### Calculated volume per atom and formation energy of crystals of three elements

This table collects calculated volume per atom and formation energy for 14 crystals of three elements, obtained with PBE as implemented in VASP. Mean atomic masses were obtained from the formulas, not from the calculations.

| crystal | structure | volume per atom (Å³) | mean atomic mass (u) | formation energy (eV/atom) |
|---|---|---|---|---|
| Co4NiSi10 | I4/m | 12.9 | 38.35 | -0.47 |
| Ni3Si4Ge | R3 | 13.1 | 45.13 | -0.03 |
| Fe2Co21B6 | Fm-3m | 9.7 | 48.76 | -0.17 |
| Ti4Co5Ni | P4/mmm | 12.7 | 54.48 | -0.31 |
| PrCr9Ge4 | I4/mcm | 14.3 | 64.24 | -0.06 |
| Si3Sn4C | P3m1 | 25.0 | 71.39 | 0.45 |
| MgHg3O4 | P3m1 | 16.7 | 86.26 | -0.75 |
| Lu2CrGa8 | P4/mmm | 18.3 | 87.25 | -0.35 |
| ErV6Sn6 | Cmcm | 18.6 | 91.17 | -0.22 |
| Ta6Mn4Al5 | P4_2/mnm | 15.6 | 96.02 | -0.11 |
| Ni6Pd14Sb7 | R-3 | 16.1 | 99.79 | -0.28 |
| Ta3NbSe10 | P4mm | 40.0 | 101.82 | -0.28 |
| In2SbAs | P3m1 | 33.0 | 106.58 | -0.15 |
| YAgPb | P-62m | 25.1 | 134.66 | -0.41 |

Of all entries, Ta3NbSe10 has the largest volume per atom (40.0 Å³) and Fe2Co21B6 the smallest (9.7 Å³). On the whole, the mean atomic mass follows the volume per atom, with a larger volume per atom usually accompanied by a higher mean atomic mass.

This does not hold for Si3Sn4C and Ta6Mn4Al5. The volume per atom of Si3Sn4C is larger (25.0 Å³ against 15.6 Å³), while its mean atomic mass is lower (71.39 u against 96.02 u). The 3 crystals that contain cobalt have a mean volume per atom of 11.8 Å³, while the others average 21.4 Å³.